For 18 crystals of space group Cm that contain oxygen, the mean nearest-neighbour distance and density were calculated with MACE-MPA-0+D3(BJ) using MACE 0.3.16. The results are collected in the following table. The column for mean atomic mass is computed from the formula of each crystal and is independent of the method used.

```
crystal	mean nearest-neighbour distance (Å)	mean atomic mass (u)	density (g/cm³)
Bi4TeSe4O	2.74	129.54	7.46
LaLu5Sc2O12	2.12	64.78	8.16
LaLu5ScAlO12	2.03	63.88	8.14
LaLu5Al2O12	1.97	62.99	8.24
ZnSn5O6	2.14	62.91	5.78
TaNb3N4O4	1.96	48.31	5.79
NaLaZr2O6	2.14	44.03	5.11
GdAlGa2O6	1.88	41.97	5.66
BaSrTi2O6	2.06	41.67	5.51
MgZn4CdO6	1.99	41.19	5.36
In2SiGeO7	1.77	40.21	5.25
Li4Nb4S7O	2.36	39.99	4.55
MgZn2O3	1.98	33.84	4.67
Ga2SiGeO7	1.74	32.01	4.84
ZrTi3O8	1.89	30.23	3.90
Ti2Si2SN4O	1.79	25.60	3.27
Sc2TiSiO7	1.78	25.26	3.38
Al2SiGeO7	1.71	24.24	3.80
```

A higher mean atomic mass mostly goes together with a higher density in this table. Not every pair follows the trend, however. Bi4TeSe4O has a higher mean atomic mass than LaLu5Al2O12, with 129.54 u compared with 62.99 u, but its density of 7.46 g/cm³ is lower than the 8.24 g/cm³ of LaLu5Al2O12. Density is the mean atomic mass divided by the volume per atom. The volume per atom of Bi4TeSe4O is 28.8 Å³, against 12.7 Å³ for LaLu5Al2O12, and this difference outweighs the greater atomic mass of Bi4TeSe4O. The density increases monotonically in the series Al2SiGeO7 3.80 g/cm³, Ga2SiGeO7 4.84 g/cm³, In2SiGeO7 5.25 g/cm³, where only one element varies, down a group of the periodic table. Dividing the table into the 3 crystals that contain lutetium and the remainder gives mean densities of 8.18 g/cm³ and 4.96 g/cm³, respectively. With a mean atomic mass of 62.99 u, LaLu5Al2O12 is close to ZnSn5O6 (62.91 u). Their densities, however, are clearly different: 8.24 g/cm³ for LaLu5Al2O12 and 5.78 g/cm³ for ZnSn5O6.